# Crystals that contain barium: minimum direct gaps

In SIESTA 5.4.2, with PBE+U, the minimum direct gaps were calculated for 9 crystals that contain barium, and the table reports the results. Before these calculations, all structures were relaxed with PBEsol. From the formula alone follows the mean atomic mass, which is therefore not a calculated quantity.

```json
[
  {"crystal": "BaSn2PbO6", "structure": "I4mm", "mean atomic mass (u)": 68, "minimum direct gap (eV)": 0.8},
  {"crystal": "BaSn2PbO6", "structure": "P4/mmm", "mean atomic mass (u)": 68, "minimum direct gap (eV)": 1.7},
  {"crystal": "Ba2TaBiO6", "structure": "R-3", "mean atomic mass (u)": 76, "minimum direct gap (eV)": 2.6},
  {"crystal": "Ba2HfTiO6", "structure": "P4/mmm", "mean atomic mass (u)": 60, "minimum direct gap (eV)": 2.7},
  {"crystal": "Ba3TiAl2O8", "structure": "Cm", "mean atomic mass (u)": 46, "minimum direct gap (eV)": 2.8},
  {"crystal": "BaTi2PbO6", "structure": "Amm2", "mean atomic mass (u)": 54, "minimum direct gap (eV)": 2.9},
  {"crystal": "Ba3ZrAl2O8", "structure": "Cm", "mean atomic mass (u)": 49, "minimum direct gap (eV)": 3.1},
  {"crystal": "BaZrAl2O6", "structure": "R32", "mean atomic mass (u)": 38, "minimum direct gap (eV)": 3.1},
  {"crystal": "Ba3HfAl2O8", "structure": "Cm", "mean atomic mass (u)": 55, "minimum direct gap (eV)": 3.2}
]
```

Crystals with a larger minimum direct gap mostly have a lower mean atomic mass. An exception is Ba3HfAl2O8 against Ba3TiAl2O8: Ba3HfAl2O8 has the larger minimum direct gap of the two (3.2 eV against 2.8 eV), yet its mean atomic mass of 55 u is higher than that of Ba3TiAl2O8 (46 u). For Ba3TiAl2O8 2.8 eV, Ba3ZrAl2O8 3.1 eV, Ba3HfAl2O8 3.2 eV, which differ only in one element taken further down its group, the minimum direct gap goes up at each step.